We calculated the surface energy and mean nearest-neighbour distance of 8 films with (001) faces that contain bismuth with PET-OMAD-S. The calculations were run in UPET, and the results are collected in the table below.

```json
[
  {"crystal": "NaYBi(001)", "crystal structure": "I4/mmm", "film": "8.3 Å", "surface energy (J/m²)": 0.20, "mean nearest-neighbour distance (Å)": 3.291},
  {"crystal": "LaBi(001)", "crystal structure": "rock salt", "film": "9.8 Å", "surface energy (J/m²)": 0.34, "mean nearest-neighbour distance (Å)": 3.224},
  {"crystal": "PbBi(001)", "crystal structure": "rock salt", "film": "9.6 Å", "surface energy (J/m²)": 0.30, "mean nearest-neighbour distance (Å)": 3.146},
  {"crystal": "CaBi2(001)", "crystal structure": "Cmcm", "film": "9.0 Å", "surface energy (J/m²)": 0.54, "mean nearest-neighbour distance (Å)": 3.124},
  {"crystal": "InBi(001)", "crystal structure": "P4/nmm", "film": "9.8 Å", "surface energy (J/m²)": 0.23, "mean nearest-neighbour distance (Å)": 3.053},
  {"crystal": "LuBi(001)", "crystal structure": "rock salt", "film": "6.2 Å", "surface energy (J/m²)": 0.34, "mean nearest-neighbour distance (Å)": 3.039},
  {"crystal": "ZnBi(001)", "crystal structure": "Pbca", "film": "8.3 Å", "surface energy (J/m²)": 0.17, "mean nearest-neighbour distance (Å)": 2.654},
  {"crystal": "Bi2O3(001)", "crystal structure": "P-42_1c", "film": "8.3 Å", "surface energy (J/m²)": 0.67, "mean nearest-neighbour distance (Å)": 2.137}
]
```

For these crystals the mean nearest-neighbour distance and the surface energy appear unrelated, at least in any way that is clear from the table. The largest mean nearest-neighbour distance in the table belongs to NaYBi(001) (3.291 Å). The smallest mean nearest-neighbour distance belongs to Bi2O3(001) (2.137 Å). PbBi(001) and CaBi2(001) have nearly the same mean nearest-neighbour distance (3.146 Å and 3.124 Å), but clearly different surface energies: 0.30 J/m² and 0.54 J/m².